In this section we turn to 11 crystals that contain fluorine, whose band gap and maximum atomic spin moment were calculated with r2SCAN using the unnamed code and are set out in the table below. All structures had first been relaxed with PBEsol, and the present calculations were carried out on these relaxed structures. Of the quantities in the table, only the mean atomic mass is not a calculated result, being given by the formula of each crystal.

| crystal | band gap (eV) | mean atomic mass (u) | max. spin moment of an atom (μB) |
|---|---|---|---|
| CrF3 (R-3c) | 2.358 | 27 | 2.407 |
| Mo2F5 (C2/c) | 1.505 | 41 | 2.119 |
| VCuBr2F (P2/m) | 1.083 | 59 | 2.074 |
| LiCu2F5 (Cmcm) | 0.555 | 29 | 0.782 |
| Cr2F5 (C2/c) | 0.720 | 28 | 3.003 |
| VSnN2F2 (Pm) | 0.195 | 39 | 0.777 |
| VSiN2F2 (Pm) | 0.000 | 24 | 0.734 |
| Fe4Se3F5 (Cmcm) | 0.000 | 46 | 3.545 |
| VNF (Cmmm) | 0.000 | 28 | 1.190 |
| Sr2MnGaO5F (Pmmm) | 0.000 | 40 | 2.443 |
| MnCuF4 (Cmmm) | 0.000 | 32 | 3.841 |

In this table the band gap does not follow the maximum atomic spin moment in any evident manner. With respect to maximum atomic spin moment, CrF3 and Sr2MnGaO5F are almost alike, at 2.407 μB and 2.443 μB, yet the band gap is 2.358 eV for the one and 0.000 eV for the other. Averaged over the 3 crystals that contain nitrogen, the band gap comes to 0.065 eV, compared with 0.778 eV for the remainder.